Below are 9 point defects in crystals that contain tellurium with their distance to the site's neighbours and maximum atomic spin moment, all calculated with r2SCAN+rVV10 using the unnamed code.

```
crystal     crystal structure                      defect  mean distance to neighbours (Å)  max. spin moment of an atom (μB)
W4Te3Se5                   Pm  Fe-doped, cell of 24 atoms                             2.55                               2.7
V2Mo2Te7Se               P3m1                      25% Fe                             2.61                               2.6
Mo4Te4Se3S               P3m1  Fe-doped, cell of 48 atoms                             2.65                               2.6
MgTe                 wurtzite  Fe-doped, cell of 48 atoms                             2.67                               3.5
Sb2Te2Se                 R-3m                    12.5% Ti                             2.77                               0.8
ZnTe              zinc blende  Hf-doped, cell of 32 atoms                             2.79                               1.0
PbTe                rock salt  Rh-doped, cell of 32 atoms                             2.82                               0.5
Sb2Te3                   R-3m  Nb-doped, cell of 35 atoms                             2.88                               1.5
Zn2AlCuTe4              I-42m  Sn-doped, cell of 40 atoms                             2.90                               0.1
```

As a tendency, the maximum atomic spin moment is smaller where the distance to the site's neighbours is larger. The tendency does not hold for Fe-doped MgTe against V2Mo2Te7Se with 25% Fe. With a distance to the site's neighbours of 2.67 Å against 2.61 Å, Fe-doped MgTe still has a maximum atomic spin moment of 3.5 μB, which is larger than the 2.6 μB of V2Mo2Te7Se with 25% Fe. Likewise, Nb-doped Sb2Te3 has a larger distance to the site's neighbours than Sb2Te2Se with 12.5% Ti, 2.88 Å compared with 2.77 Å, and still its maximum atomic spin moment is larger, 1.5 μB compared with 0.8 μB.